# Films with (11-20) faces: calculated density of states near the Fermi level, surface energy and work function

Using Quantum ESPRESSO at the PBE level, we have calculated the density of states near the Fermi level, surface energy and work function of 9 films with (11-20) faces. The results are collected in the table below.

| crystal | crystal structure | film | DOS within 0.2 eV of the Fermi level (states/eV per atom) | surface energy (J/m²) | work function (eV) |
|---|---|---|---|---|---|
| CaAl2Ge2(11-20) | P-3m1 | 6.3 Å | 0.3 | 0.8 | 4.047 |
| Al(11-20) | hcp | 9.9 Å | 0.5 | 1.0 | 4.060 |
| FeCo(11-20) | WC type | 5.0 Å | 1.1 | 2.1 | 4.195 |
| TaVN2(11-20) | P-6m2 | 8.6 Å | 0.7 | 2.9 | 4.257 |
| AlNiCu2(11-20) | P3m1 | 8.0 Å | 0.6 | 1.5 | 4.302 |
| NiAg(11-20) | WC type | 6.8 Å | 1.2 | 1.0 | 4.322 |
| TaNbAsP(11-20) | P3m1 | 5.1 Å | 0.6 | 1.9 | 4.465 |
| FeNiPt(11-20) | P3m1 | 5.3 Å | 1.1 | 2.0 | 4.680 |
| Pt(11-20) | hcp | 5.5 Å | 1.8 | 1.8 | 5.604 |

The largest work function in the table belongs to Pt(11-20) (5.604 eV), and the smallest to CaAl2Ge2(11-20) (4.047 eV). On the whole, the data show a positive tendency, with a higher density of states near the Fermi level mostly found alongside a larger work function. One exception is TaNbAsP(11-20) relative to FeCo(11-20). The work function is 4.465 eV for TaNbAsP(11-20) and 4.195 eV for FeCo(11-20), but the density of states near the Fermi level of TaNbAsP(11-20), 0.6 states/eV per atom, is lower than the 1.1 states/eV per atom of FeCo(11-20). Among the 3 crystals that contain aluminium, the mean work function is 4.136 eV. The remaining crystals have a mean of 4.587 eV.